# Maximum shift of a host atom and outward shift of the neighbours computed for a set of point defects in crystals that contain arsenic

We calculated the maximum shift of a host atom and outward shift of the neighbours of 8 point defects in crystals that contain arsenic with r2SCAN. The runs were done in VASP. The table below collects the results.

| crystal | crystal structure | defect | max. shift of a host atom (Å) | mean outward shift of neighbours (Å) |
|---|---|---|---|---|
| Al2GaAs3 | P3m1 | As-on-Ga antisite, cell of 24 atoms | 0.185 | 0.13 |
| RuAs2 | Pnnm | As-on-Ru antisite, cell of 24 atoms | 0.164 | 0.13 |
| AlGa2As3 | I-4m2 | As-on-Ga antisite, cell of 30 atoms | 0.162 | 0.14 |
| Ga2In2AsP3 | R3m | P-on-Ga antisite (site 1 of 2), cell of 32 atoms | 0.151 | -0.03 |
| GaIn2SbAs2 | P3m1 | As-on-Ga antisite, cell of 24 atoms | 0.124 | 0.08 |
| Al5InSb3As3 | P3m1 | Al-on-Sb antisite (site 3 of 3), cell of 36 atoms | 0.120 | -0.07 |
| Ca3Ag3AsP2 | P-6 | P vacancy (next to 6 Ag and 3 Ca), cell of 26 atoms | 0.102 | -0.07 |
| AlGa4AsP4 | Cm | As-on-P antisite (site 1 of 4), cell of 30 atoms | 0.065 | 0.06 |

At 0.185 Å, the As-on-Ga antisite in Al2GaAs3 shows the largest maximum shift of a host atom of the set. The As-on-P antisite in AlGa4AsP4 shows the smallest, with 0.065 Å. We observe a positive trend between the outward shift of the neighbours and the maximum shift of a host atom. Exceptions may occur. An exception appears for the As-on-P antisite in AlGa4AsP4 and the Al-on-Sb antisite in Al5InSb3As3. Their outward shifts of the neighbours are 0.06 Å and -0.07 Å, so the outward shift of the neighbours of the As-on-P antisite in AlGa4AsP4 is larger. Their maximum shifts of a host atom are 0.065 Å and 0.120 Å, so the maximum shift of a host atom of the As-on-P antisite in AlGa4AsP4 is smaller. We separate the 3 crystals that contain phosphorus from the rest. Their mean maximum shift of a host atom is 0.106 Å, against 0.151 Å for the others.